Values of change in volume per atom and distance to the site's neighbours in point defects in crystals that contain germanium

Below are calculated change in volume per atom and distance to the site's neighbours for 13 point defects in crystals that contain germanium. The values come from PBEsol calculations run in CP2K 2026.2.

| crystal | crystal structure | defect | change in volume (%) | mean distance to neighbours (Å) |
|---|---|---|---|---|
| Si2Ge3Sn | P3m1 | Sb-doped, cell of 36 atoms | 2.0 | 2.7233 |
| BaGeB2O6 | R-3 | 25% Al | 4.2 | 1.7831 |
| Si4GeC3 | P-4m2 | P-doped, cell of 32 atoms | 3.6 | 2.2250 |
| SiGePbC | P3m1 | 25% As, −2.4% biaxial strain in the (0001) plane | 3.4 | 2.4923 |
| SiGe6 | Cm | 4.17% Ga | -0.1 | 2.4227 |
| Ge5Sn | I-4m2 | Sb-doped, cell of 30 atoms | 0.9 | 2.6939 |
| NiPdSiGe | Pmm2 | 25% Cu | 1.3 | 2.6631 |
| GeSn4C3 | P-43m | 6.25% Ga | -1.7 | 2.1859 |
| SiGeSn | Pmm2 | 25% In | -0.8 | 2.7764 |
| SiGe | P3m1 | B-doped, cell of 32 atoms | -2.8 | 2.1420 |
| Si3Ge3Sn2 | P3m1 | 25% In | -0.7 | 2.6010 |
| Ge2TeS | Pm | Sb-doped, −1% biaxial strain in the (001) plane, cell of 32 atoms | -0.1 | 2.8609 |
| CsGeI3 | R3m | 4.76% S | -5.5 | 2.3303 |

In the table, CsGeI3 with 4.76% S has the smallest change in volume per atom, -5.5 %, and BaGeB2O6 with 25% Al the largest, 4.2 %. The distance to the site's neighbours does not follow the change in volume per atom in any clear way.